# Films with (11-20) faces: mean nearest-neighbour distance, surface energy and density of states near the Fermi level

Here we look at 12 films with (11-20) faces. Their mean nearest-neighbour distance, surface energy and density of states near the Fermi level were calculated with PBEsol in GPAW 26.7.0 and are given in the table.

| crystal | crystal structure | film | mean nearest-neighbour distance (Å) | surface energy (J/m²) | DOS within 0.2 eV of the Fermi level (states/eV per atom) |
|---|---|---|---|---|---|
| TiWC(11-20) | P3m1 | 7.5 Å | 2.05 | 3.611 | 0.791 |
| ScTaC2(11-20) | R-3m | 9.5 Å | 2.13 | 3.398 | 0.287 |
| TaMoC2(11-20) | P-6m2 | 4.4 Å | 2.08 | 3.384 | 0.666 |
| RhRu(11-20) | WC type | 8.1 Å | 2.56 | 3.351 | 1.672 |
| Ta2AlC(11-20) | R-3m | 9.2 Å | 2.30 | 2.787 | 0.556 |
| PtRh(11-20) | R-3m | 6.8 Å | 2.62 | 2.466 | 1.882 |
| VSiC2(11-20) | R3m | 9.3 Å | 1.86 | 2.312 | 0.453 |
| CoPd(11-20) | WC type | 7.9 Å | 2.43 | 2.114 | 1.220 |
| TaSiC2(11-20) | R3m | 8.0 Å | 1.91 | 2.088 | 0.233 |
| Nb2CN(11-20) | P3m1 | 8.1 Å | 2.00 | 1.732 | 0.544 |
| Si3C(11-20) | R3m | 5.0 Å | 1.98 | 1.175 | 0.355 |
| Si3Ge2C(11-20) | P3m1 | 5.4 Å | 2.16 | 0.801 | 0.402 |

As a rule of thumb for this table, the mean nearest-neighbour distance is larger in crystals whose density of states near the Fermi level is higher. Not every pair fits. TiWC(11-20) has a density of states near the Fermi level of 0.791 states/eV per atom and Si3Ge2C(11-20) one of 0.402 states/eV per atom, so the density of states near the Fermi level of TiWC(11-20) is higher, but the mean nearest-neighbour distance of TiWC(11-20) is smaller: 2.05 Å, compared with 2.16 Å for Si3Ge2C(11-20). Of the crystals in the table, PtRh(11-20) has the largest mean nearest-neighbour distance, at 2.62 Å, and VSiC2(11-20) has the smallest mean nearest-neighbour distance, at 1.86 Å.